### Crystals of three elements: maximum atomic spin moment, density and volume per atom

Calculations with r2SCAN in VASP give the maximum atomic spin moment, density and volume per atom of the 6 crystals of three elements shown in the table. Note on the columns: the mean atomic mass is obtained from the formula, not from the calculations.

| crystal | mean atomic mass (u) | max. spin moment of an atom (μB) | density (g/cm³) | volume per atom (Å³) |
|---|---|---|---|---|
| TmNiSb (half-Heusler) | 116.5 | 1.65 | 9.3 | 20.8 |
| GdInN2 (R-3m) | 75.0 | 6.75 | 8.9 | 14.0 |
| CrWO6 (P4/mmm) | 41.5 | 1.13 | 5.3 | 12.9 |
| Ta2CoO6 (P4_2/mnm) | 57.4 | 2.69 | 8.3 | 11.4 |
| TiMnO3 (R3c) | 30.2 | 4.43 | 4.7 | 10.7 |
| CrHO2 (Pnma) | 21.3 | 2.91 | 4.3 | 8.1 |

The volume per atom ranges from 8.1 Å³ for CrHO2 to 20.8 Å³ for TmNiSb. Crystals with a higher density tend to have a larger volume per atom as well. The trend does not hold for every pair. Ta2CoO6 has the higher density (8.3 g/cm³ against 5.3 g/cm³), yet its volume per atom is smaller than that of CrWO6 (11.4 Å³ against 12.9 Å³). The relation used throughout is that density equals mean atomic mass over volume per atom, where u and Å³ are converted to g/cm³ by the factor 1.6605.